# Minimum optical phonon frequency, elastic constant C13 and longitudinal speed of sound for crystals of two elements

The table below gives the minimum optical phonon frequency, elastic constant C13 and longitudinal speed of sound of 10 crystals of two elements, which I calculated with PET-OMAD-S in UPET 0.3.1.

```
crystal	structure	min. optical phonon at Γ (cm⁻¹)	C13 (GPa)	longitudinal speed of sound (km/s)
MoC	WC type	579.9	180.98	8.3
HfSe	WC type	223.0	96.07	4.8
NbIr	P4/mmm	148.9	212.29	5.0
NiAs	NiAs type	130.8	110.93	5.0
Pd8Mo	I4/mmm	120.1	177.23	5.0
Al5W	P6_322	114.2	83.34	6.8
TaAu	P4/mmm	104.5	168.54	4.1
SrGa2	P6/mmm	79.9	22.56	3.9
Ag2Sb	R-3m	50.8	70.31	3.5
SiGe9	R3m	44.3	32.54	4.9
```

As a rule, a higher minimum optical phonon frequency goes with a higher elastic constant C13 in this table, with some exceptions. The tendency does not hold for HfSe and Pd8Mo. Although HfSe has the higher minimum optical phonon frequency, 223.0 cm⁻¹ compared with 120.1 cm⁻¹, its elastic constant C13 of 96.07 GPa is lower than the 177.23 GPa of Pd8Mo.